Calculations with optB88-vdW, performed in CP2K, provide the mean nearest-neighbour distance and band gap of 13 single layers that contain oxygen, which are shown in the table.

```json
[
  {"crystal": "Nb3MoO8", "mean nearest-neighbour distance (Å)": 2.0696, "band gap (eV)": 0.000},
  {"crystal": "WMoO6", "mean nearest-neighbour distance (Å)": 1.8082, "band gap (eV)": 0.000},
  {"crystal": "Nb2O5", "mean nearest-neighbour distance (Å)": 1.8500, "band gap (eV)": 2.725},
  {"crystal": "WMoO4", "mean nearest-neighbour distance (Å)": 2.0290, "band gap (eV)": 1.087},
  {"crystal": "PbO2", "mean nearest-neighbour distance (Å)": 2.2558, "band gap (eV)": 1.147},
  {"crystal": "IrO2", "mean nearest-neighbour distance (Å)": 2.0253, "band gap (eV)": 0.000},
  {"crystal": "PtO2", "mean nearest-neighbour distance (Å)": 2.0572, "band gap (eV)": 1.659},
  {"crystal": "HfO2", "mean nearest-neighbour distance (Å)": 2.0919, "band gap (eV)": 5.095},
  {"crystal": "NbO2", "mean nearest-neighbour distance (Å)": 2.0905, "band gap (eV)": 0.000},
  {"crystal": "NbMoO4", "mean nearest-neighbour distance (Å)": 2.0547, "band gap (eV)": 0.000},
  {"crystal": "MoO2", "mean nearest-neighbour distance (Å)": 2.0470, "band gap (eV)": 0.909},
  {"crystal": "MoO3", "mean nearest-neighbour distance (Å)": 1.7746, "band gap (eV)": 1.697},
  {"crystal": "NbMo3O8", "mean nearest-neighbour distance (Å)": 2.0484, "band gap (eV)": 0.000}
]
```

In this table, the band gap and the mean nearest-neighbour distance show no clear relation to each other.